Computed band gap and electron affinity across films that contain oxygen

For this table we calculated the band gap and electron affinity of 13 films that contain oxygen, using HSE06 as implemented in VASP. Before these calculations, the crystal structures had been relaxed with r2SCAN.

\begin{tabular}{lrrrr}
\hline
crystal & crystal structure & film & band gap (eV) & electron affinity (eV) \\
\hline
AuO(110) & P2\_1/c & 10.9 Å & 0.5 & 6.4 \\
PbO2(010) & Pbcn & 8.9 Å & 1.4 & 7.1 \\
Ag2O(111) & Pn-3m & 8.1 Å & 1.5 & 4.2 \\
ZnO(110) & rock salt & 15.1 Å & 1.7 & 4.5 \\
La2ZnNiO6(11-20) & R-3 & 11.0 Å & 1.8 & 5.3 \\
ThSO(100) & P4/nmm & 5.9 Å & 3.5 & 2.4 \\
Ta2CoO6(001) & P4\_2/mnm & 18.0 Å & 3.7 & 3.6 \\
NbAlO4(010) & Pbcn & 11.3 Å & 4.3 & 3.7 \\
ScNbO4(001) & P2/c & 7.6 Å & 4.3 & 3.2 \\
LaVO4(110) & I4\_1/amd & 7.9 Å & 4.4 & 3.7 \\
Al3GaO6(11-20) & R-3 & 4.9 Å & 5.2 & 3.4 \\
Sc2O3(0001) & R-3c & 9.6 Å & 5.9 & 3.2 \\
ThSiO4(110) & I4\_1/amd & 12.6 Å & 5.9 & 2.2 \\
\hline
\end{tabular}

The electron affinity spans from 2.2 eV for ThSiO4(110) up to 7.1 eV for PbO2(010). As a rule of thumb for this set, the larger the band gap, the smaller the electron affinity, with some exceptions. An example that goes the other way: the band gap of LaVO4(110) (4.4 eV) is larger than that of ThSO(100) (3.5 eV), and still LaVO4(110) has a larger electron affinity, 3.7 eV compared with 2.4 eV.